# Volume per atom, density and net spin moment per atom in a set of crystals that contain cobalt

The following table covers 7 crystals that contain cobalt. Their volume per atom, density and net spin moment per atom are not measured values but results of r2SCAN calculations that I carried out with the unnamed plane-wave code. Unlike the other columns, the mean atomic mass was not calculated but derived from the formula of each crystal.

| crystal | structure | volume per atom (Å³) | mean atomic mass (u) | density (g/cm³) | net moment per atom (μB) |
|---|---|---|---|---|---|
| CoAs2O6 | P-31m | 9.871 | 33.9 | 5.7 | 0.33 |
| Co2NiO4 | spinel | 9.187 | 34.4 | 6.2 | 0.29 |
| BaCo2O3 | Cmmm | 14.704 | 50.5 | 5.7 | 0.35 |
| Mn4Co3Ni | P4/mmm | 11.709 | 56.9 | 8.1 | 2.14 |
| FeCo3Ge | Cmcm | 11.460 | 61.1 | 8.8 | 1.52 |
| Co9Mo | P-6m2 | 11.268 | 62.6 | 9.2 | 1.56 |
| MnFe2Co2NiPdPt | R3m | 12.921 | 80.6 | 10.4 | 1.87 |

Where one crystal has a larger net spin moment per atom than another, its mean atomic mass is in most cases higher too. Compared with Co9Mo, Mn4Co3Ni has a larger net spin moment per atom, 2.14 μB against 1.56 μB. Its mean atomic mass, however, is lower: 56.9 u for Mn4Co3Ni and 62.6 u for Co9Mo. The 3 crystals that contain oxygen have a mean net spin moment per atom of 0.32 μB, and the others one of 1.77 μB.